For 7 crystals that contain hafnium, mean nearest-neighbour distance and band gap as calculated with PBE using GPAW 26.7.0. Band gaps from PBE are usually smaller than measured ones.

| crystal | structure | mean nearest-neighbour distance (Å) | band gap (eV) |
|---|---|---|---|
| CaHfAl2O6 | R32 | 1.9531 | 3.8 |
| Zr2HfTiO8 | I-42m | 1.9868 | 3.4 |
| ZrHf2TiO8 | P2 | 2.0229 | 3.0 |
| Hf2MnZnO6 | R3 | 2.0662 | 2.0 |
| Zr3Hf3Al6C10 | P3m1 | 2.1456 | 0.0 |
| HfTi2TaN4 | P3m1 | 2.1761 | 0.0 |
| HfW2Mo3C6 | P3m1 | 2.1991 | 0.0 |

Crystals with a larger mean nearest-neighbour distance mostly have a smaller band gap. Mean band gap: 3.0 eV for the 4 crystals that contain oxygen, 0.0 eV for the rest.